# Computed Poisson's ratio and formation energy for crystals of four elements

We worked through 14 crystals of four elements in VASP 6.6.1, computing the Poisson's ratio and formation energy of each with LDA, and the results went into the table below.

\begin{tabular}{lrr}
\hline
crystal & Poisson's ratio & formation energy (eV/atom) \\
\hline
Cs4WTeO6 (P3) & 0.40 & -1.8808 \\
Mg2CdHg2Se5 (I-4m2) & 0.37 & -0.6709 \\
ZnCd2Hg3Te6 (Cm) & 0.35 & -0.2439 \\
CsPbBrCl2 (P4/mmm) & 0.34 & -1.5935 \\
MgZrInIr (F-43m) & 0.34 & -0.5475 \\
FeCoRuSi (F-43m) & 0.33 & -0.3313 \\
YSc2InO6 (R3) & 0.32 & -3.4208 \\
SrZr2PbO6 (Pmm2) & 0.31 & -3.2504 \\
TaMnAlIr (F-43m) & 0.29 & -0.6035 \\
HfCrW2N2 (P4mm) & 0.28 & -0.8982 \\
Cs2NaScF6 (Fm-3m) & 0.28 & -3.5599 \\
LiCoIrSi (F-43m) & 0.28 & -0.6273 \\
NaVSeS (P-6m2) & 0.23 & -1.0748 \\
AlB3As2P2 (R3m) & 0.20 & -0.1343 \\
\hline
\end{tabular}

Between formation energy and Poisson's ratio we found no clear relation in this table. Cs4WTeO6 stood out with the highest Poisson's ratio of the set, 0.40, and AlB3As2P2 with the lowest Poisson's ratio, 0.20.